What follows is a set of 13 films with (100) faces, with the electron affinity and surface energy of each worked out by calculation with r2SCAN in GPAW.

```
crystal,crystal structure,film,electron affinity (eV),surface energy (J/m²)
GeO2(100),Pbcn,6.5 Å,6.235,1.80
Cs2PdI6(100),I4/mmm,4.6 Å,4.871,0.14
AlGa2As3(100),Imm2,6.0 Å,4.829,0.81
CdHgS2(100),Pmn2_1,12.7 Å,4.500,0.32
TlS(100),I4/mcm,3.8 Å,4.328,0.23
GaAlAs2(100),Pmn2_1,8.0 Å,4.035,0.78
Al2InSb3(100),Imm2,8.9 Å,3.942,0.57
Al2PN(100),P-4m2,8.9 Å,3.938,1.05
ZnCdHgTe3(100),Imm2,9.0 Å,3.849,0.23
NaNO2(100),Imm2,8.9 Å,3.078,0.26
HfO2(100),I4_1/amd,4.0 Å,2.576,1.09
SiO2(100),I4_1/amd,3.5 Å,2.437,1.00
KHF2(100),I4/mcm,10.9 Å,0.851,0.29
```

In this table, the surface energy does not rise or fall in any consistent way with the electron affinity. Those 4 crystals that contain oxygen come out at 1.04 J/m² for the mean surface energy, and the remaining crystals at 0.49 J/m². Of all the crystals here, GeO2(100) has the highest surface energy, at 1.80 J/m², and Cs2PdI6(100) the lowest surface energy, at 0.14 J/m². Cs2PdI6(100) and AlGa2As3(100) have almost the same electron affinity, 4.871 eV and 4.829 eV, yet their surface energy differs clearly: 0.14 J/m² against 0.81 J/m².